### A survey of crystals of four elements by calculated minimum optical phonon frequency, band gap and maximum zone-centre phonon frequency without LO shift

For 14 crystals of four elements, the minimum optical phonon frequency, band gap and maximum zone-centre phonon frequency without LO shift listed here were calculated with PBEsol, using VASP 6.6.1.

| crystal | structure | min. optical phonon at Γ (cm⁻¹) | band gap (eV) | max. phonon at Γ, no LO shift (cm⁻¹) |
|---|---|---|---|---|
| TiSnPb2O6 | I4/m | -73.48 | 2.265 | 763.26 |
| ZrHfCN | P3m1 | 163.13 | 0.000 | 701.43 |
| KV2HO6 | R3 | -1450.48 | 2.203 | 1218.54 |
| AlGaNiPd | P4mm | 106.19 | 0.000 | 322.15 |
| Ca2AlSbO6 | Fm-3m | -214.52 | 2.685 | 877.18 |
| HfWN2O2 | Pc | 119.08 | 0.873 | 841.69 |
| Y2CN2O2 | P-3m1 | 120.19 | 3.899 | 2134.74 |
| Al2GaAsN2 | P3m1 | 68.94 | 0.000 | 621.96 |
| NaLiCo2O4 | Pmm2 | 83.36 | 0.000 | 642.30 |
| Na4SrSe2I2 | P4/mmm | -28.23 | 2.081 | 256.15 |
| Ca2NiPtO6 | P-3m1 | -157.68 | 0.845 | 681.92 |
| MgZnHF3 | Cmcm | 84.65 | 4.843 | 1674.27 |
| K2NbBiO6 | Pmm2 | -169.39 | 0.000 | 687.96 |
| Sc2AlGa3N6 | P2/m | 115.21 | 0.569 | 707.69 |

The minimum optical phonon frequency ranges from -1450.48 cm⁻¹ for KV2HO6 to 163.13 cm⁻¹ for ZrHfCN. Across these crystals, the minimum optical phonon frequency does not follow the band gap in any evident way. Negative values in the phonon table are the conventional way of listing imaginary frequencies. Where they occur, the structure is not stable in the form given.